### Effective electron mass and band gap for a set of crystals that contain silver

rev-vdW-DF2 calculations performed in Quantum ESPRESSO 7.5 provide the effective electron mass and band gap of the 6 crystals that contain silver collected here. Unlike the other columns, the mean atomic mass is determined by the formula alone and was not calculated.

```json
[
  {"crystal": "AgBiP2Se6 (R-3)", "mean atomic mass (u)": 85.3, "electron mass (mₑ)": 0.202, "band gap (eV)": 1.1},
  {"crystal": "LiAgCl2 (P4/mmm)", "mean atomic mass (u)": 46.4, "electron mass (mₑ)": 0.301, "band gap (eV)": 1.3},
  {"crystal": "NaAgCl2 (P4/mmm)", "mean atomic mass (u)": 50.4, "electron mass (mₑ)": 0.301, "band gap (eV)": 1.3},
  {"crystal": "AgPO3 (R3m)", "mean atomic mass (u)": 37.4, "electron mass (mₑ)": 0.429, "band gap (eV)": 1.2},
  {"crystal": "TlAgTeO3 (Iba2)", "mean atomic mass (u)": 81.3, "electron mass (mₑ)": 0.576, "band gap (eV)": 2.0},
  {"crystal": "AgCSN (P2_1/m)", "mean atomic mass (u)": 41.5, "electron mass (mₑ)": 0.580, "band gap (eV)": 1.9}
]
```

Among these crystals, TlAgTeO3 has the largest band gap (2.0 eV) and AgBiP2Se6 the smallest band gap (1.1 eV). A larger effective electron mass is, for most entries, accompanied by a larger band gap. AgPO3 and LiAgCl2 run counter to this tendency. With 0.429 mₑ, AgPO3 has a larger effective electron mass than LiAgCl2 with 0.301 mₑ, but a smaller band gap: 1.2 eV compared with 1.3 eV.